The following table gives gap between filled and empty levels and maximum atomic spin moment for 6 point defects in crystals that contain oxygen. These are calculated values, obtained with VASP 6.6.1 at the PBE level. Relaxed structures from PBEsol served as the starting point for these calculations.

```
crystal   crystal structure                                      defect  gap between filled and empty levels (eV)  max. spin moment of an atom (μB)
Mg3MnO4                C2/m         Mg-on-Mn antisite, cell of 32 atoms                                     1.557                              4.38
Si3GeO8                  C2  Si vacancy (site 2 of 2), cell of 23 atoms                                     1.118                              0.80
HfTi3O8                Cmmm                                     12.5% N                                     0.180                              0.47
Li5TaO5                C2/m                   W-doped, cell of 66 atoms                                     0.107                              0.71
Zr3HfO8               I-42m                  Ta-doped, cell of 24 atoms                                     0.000                              0.61
Y2SiGeO7                 Cm                 Y vacancy, cell of 32 atoms                                     0.000                              0.46
```

Crystals whose gap between filled and empty levels is larger mostly show a larger maximum atomic spin moment as well. This does not hold for every pair. HfTi3O8 with 12.5% N has the larger gap between filled and empty levels (0.180 eV against 0.107 eV for W-doped Li5TaO5), yet its maximum atomic spin moment is smaller: 0.47 μB against 0.71 μB.